## Computed band gap, formation energy and bulk modulus of crystals of space group Cmmm that contain gallium

The table lists the band gap, formation energy and bulk modulus of 7 crystals of space group Cmmm that contain gallium, which we calculate with PBEsol in VASP.

| crystal | band gap (eV) | formation energy (eV/atom) | bulk modulus (GPa) |
|---|---|---|---|
| Al3Ga | 0.00 | 0.01 | 75 |
| ScAlGa2N4 | 0.35 | -0.93 | 229 |
| NbGaO4 | 1.57 | -2.41 | 201 |
| YSc2GaN4 | 0.40 | -1.48 | 195 |
| Sc3GaN4 | 0.39 | -1.57 | 211 |
| SrCaGa8 | 0.00 | -0.42 | 59 |
| Ti2AlGa | 0.00 | -0.47 | 126 |

Sorting by band gap, we find that the formation energy mostly falls as the band gap rises. A case that does not fit is the comparison of YSc2GaN4 (band gap 0.40 eV, formation energy -1.48 eV/atom) with Sc3GaN4 (band gap 0.39 eV, formation energy -1.57 eV/atom), where the larger band gap is accompanied by a higher formation energy. Band gaps calculated with PBEsol are usually smaller than measured gaps.